Minimum direct gaps for crystals that contain bismuth

The table lists 11 crystals that contain bismuth with their minimum direct gaps, calculated with r2SCAN+rVV10 in VASP. The calculations used structures previously relaxed with PBE. Unlike the other columns, the mean atomic mass is fixed by the formula.

| crystal | mean atomic mass (u) | minimum direct gap (eV) |
|---|---|---|
| Ba2BiSbO6 (Fm-3m) | 70.1 | 3.1 |
| Bi3AsO7 (P-1) | 74.0 | 2.5 |
| KZr2BiO6 (Pmm2) | 52.7 | 3.7 |
| BiAsO4 (Cmcm) | 58.0 | 2.6 |
| Mn2BiCl (P-6m2) | 88.6 | 0.4 |
| K3Bi (P6_3/mmc) | 81.6 | 0.4 |
| Cu2BiSbS4 (P2_1/m) | 73.3 | 0.9 |
| YbMg2Bi2 (P-3m1) | 127.9 | 0.9 |
| ScBiO3 (P6_3/mmc) | 60.4 | 2.1 |
| SrCuBiS3 (Cmcm) | 76.1 | 1.8 |
| RbBiF6 (R-3) | 51.1 | 3.4 |

Bi3AsO7 and Cu2BiSbS4 have nearly the same mean atomic mass (74.0 u and 73.3 u) but clearly different minimum direct gaps (2.5 eV and 0.9 eV). Crystals with a higher mean atomic mass mostly have a smaller minimum direct gap. An exception is YbMg2Bi2: its mean atomic mass is higher than that of K3Bi (127.9 u against 81.6 u), yet its minimum direct gap is larger (0.9 eV against 0.4 eV). Averaged over the 5 crystals that contain oxygen, the minimum direct gap is 2.8 eV. Over the remaining crystals it is 1.3 eV.